# Crystals that contain oxygen, with computed band gap on the k-point mesh and net spin moment per atom

For 15 crystals that contain oxygen, the band gap on the k-point mesh and net spin moment per atom were calculated with r2SCAN, using VASP, and the results are collected in the following table. All structures used here had been relaxed beforehand, with PBE+U. Zero stands for any gap under 0.1 eV. No calculation is needed for the mean atomic mass, which is determined by the formula of each crystal.

```
crystal              mean atomic mass (u)  gap on the k-point mesh (eV)  net moment per atom (μB)
VSO3F (P2_1/c)                      25.00                          0.63                      0.33
Li5Fe2Ni5O12 (C2)                   26.33                          0.00                      0.71
TiCrO3F2 (Cmcm)                     26.55                          0.00                      0.29
Ca3Co2O6 (R-3c)                     30.37                          0.34                      0.00
V3ZnO6 (Cmmm)                       31.42                          0.00                      0.42
MnZn3Cr8O16 (C222)                  32.97                          2.08                      0.18
NaZrNiO4 (Imma)                     33.84                          0.54                      0.14
RbVO2F2 (Pnma)                      34.40                          3.62                      0.00
Nb2Co4O9 (P-3c1)                    37.70                          1.20                      0.00
Ba4MgCr5O15 (P2/m)                  42.94                          0.00                      0.40
Ni6PbO8 (I4/m)                      45.82                          0.75                      0.00
YCoWO6 (P-31c)                      47.52                          2.02                      0.00
BaSr2Co2O6 (I4/mmm)                 47.86                          0.73                      0.00
Ba2LuVO6 (Fm-3m)                    59.66                          1.65                      0.00
Ba4VAuO6 (Cmcm)                     74.44                          0.10                      0.17
```

If the crystals are compared pairwise, the one with the larger net spin moment per atom mostly has the smaller band gap on the k-point mesh. If MnZn3Cr8O16 is compared with Ca3Co2O6, the tendency is seen to be reversed. The net spin moment per atom of MnZn3Cr8O16 (0.18 μB) is larger than that of Ca3Co2O6 (0.00 μB), whereas its band gap on the k-point mesh (2.08 eV) is larger than that of Ca3Co2O6 (0.34 eV). The table may be divided into the 4 crystals that contain cobalt and the others. The mean net spin moment per atom is 0.00 μB in the first group and 0.24 μB in the second.